Crystals of space group Cm that contain selenium: band gaps

Below are the band gaps of 19 crystals of space group Cm that contain selenium. None of these numbers are measured. They come from mBJ calculations done in VASP. For the structures themselves, a relaxation with r2SCAN was done first, and these calculations start from it. The mean atomic mass in the table is not a calculated result. It follows directly from the formula.

```
crystal	mean atomic mass (u)	band gap (eV)
Al3GaSe6	62.45	1.676
Zn3Cd5Te2Se2S4	81.22	1.536
ZnCdHg3Te4Se	136.89	0.629
Cd4Hg2Se5S	106.48	1.218
ZrSnPb2Se6	109.82	1.217
MgZnSe2	61.91	3.397
Al3InSe6	66.96	1.435
Zn4CdSeS4	58.11	3.070
GeSnSb2Te4Se	113.80	0.000
MgPb4Se2S3	110.72	1.334
KPH2SeO3	24.88	5.938
K2Na2H4SeS3	25.28	5.131
Ge2Sb2Se5	87.07	0.162
Ge4Sn4Te7Se	108.60	0.546
Zn3CdHg2Se6	98.63	1.308
Ge2SnTe2Se	99.69	0.657
Sc2AlGaSe6	66.04	0.854
Zn2Cd3Se2S3	72.21	2.419
Bi3AsTe5Se	141.88	0.806
```

The largest band gap in the table belongs to KPH2SeO3 (5.938 eV), and the smallest to GeSnSb2Te4Se (0.000 eV). The mean atomic mass and the band gap broadly run in opposite directions here. A higher mean atomic mass usually means a smaller band gap, though not in every case. MgPb4Se2S3 goes against this. Its mean atomic mass is higher than that of Ge2Sb2Se5 (110.72 u against 87.07 u), yet its band gap is larger (1.334 eV against 0.162 eV). If you take only the 4 crystals that contain germanium, their mean band gap is 0.341 eV. For the others it is 2.131 eV.